### Computed mean nearest-neighbour distance, minimum direct gap and density: crystals that contain indium

Unnamed-code calculations with rVV10 give the mean nearest-neighbour distance, minimum direct gap and density listed here for 11 crystals that contain indium.

```
crystal        structure  mean nearest-neighbour distance (Å)  minimum direct gap (eV)  density (g/cm³)
InBiI2Br4             P1                                2.834                     1.90              5.1
AlInP2            Pmc2_1                                2.434                     1.41              3.6
GaInO3            Cmc2_1                                1.947                     1.23              6.0
AlIn3Se4              P1                                2.596                     1.18              5.2
InF            rock salt                                2.763                     0.96              5.3
InBiSe3              R3m                                2.848                     0.74              6.6
InGe2SbSe5          P3m1                                2.815                     0.58              5.6
InGeBi3Te7          P3m1                                3.088                     0.51              6.9
InGeBi3Se7          P3m1                                2.877                     0.39              6.7
AlGa2In3Se3S3         Cm                                2.519                     0.39              4.4
InS                  R3m                                2.567                     0.36              4.5
```

InGeBi3Te7 has the highest density in the table, 6.9 g/cm³, and AlInP2 the lowest, 3.6 g/cm³. Where the mean nearest-neighbour distance is larger, the density is usually higher too. The trend fails for InBiI2Br4 against GaInO3. Mean nearest-neighbour distance: 2.834 Å and 1.947 Å. Density: 5.1 g/cm³ and 6.0 g/cm³. So InBiI2Br4 has the larger mean nearest-neighbour distance, yet its density is lower. For InBiI2Br4 and InBiSe3 the mean nearest-neighbour distance is close, 2.834 Å and 2.848 Å, while the density is clearly apart, 5.1 g/cm³ and 6.6 g/cm³. Split by whether they contain aluminium, the crystals give mean density values of 4.4 g/cm³ (3 crystals) and 5.8 g/cm³ (the rest).